For 9 crystals that contain sulfur, I give the densities of states near the Fermi level below. These are calculated values, obtained with LDA as implemented in GPAW. The crystal structures were relaxed beforehand with r2SCAN+D3(BJ). The column for mean atomic mass is derived from each formula, not computed.

| crystal | mean atomic mass (u) | DOS within 0.2 eV of the Fermi level (states/eV per atom) |
|---|---|---|
| BiS2 (P6_3/mmc) | 91 | 0.844 |
| PtMoSeS3 (Pm) | 78 | 0.562 |
| NbWS4 (Cm) | 67 | 0.469 |
| TaMoSeS3 (P3m1) | 75 | 0.437 |
| GaIn2SeS3 (P3m1) | 68 | 0.420 |
| TiSnSe3S (Pm) | 73 | 0.316 |
| TiSnSe2S2 (Cm) | 65 | 0.269 |
| NbAsS4 (Cm) | 49 | 0.123 |
| SiS (Cmc2_1) | 30 | 0.038 |

As a rule, the density of states near the Fermi level is higher where the mean atomic mass is higher, with some exceptions. Compare TiSnSe3S with NbWS4: TiSnSe3S has the higher mean atomic mass (73 u versus 67 u), but a density of states near the Fermi level (0.316 states/eV per atom) that is lower than that of NbWS4 (0.469 states/eV per atom). Of all entries, BiS2 shows the highest density of states near the Fermi level, 0.844 states/eV per atom. At the other end is SiS, with 0.038 states/eV per atom.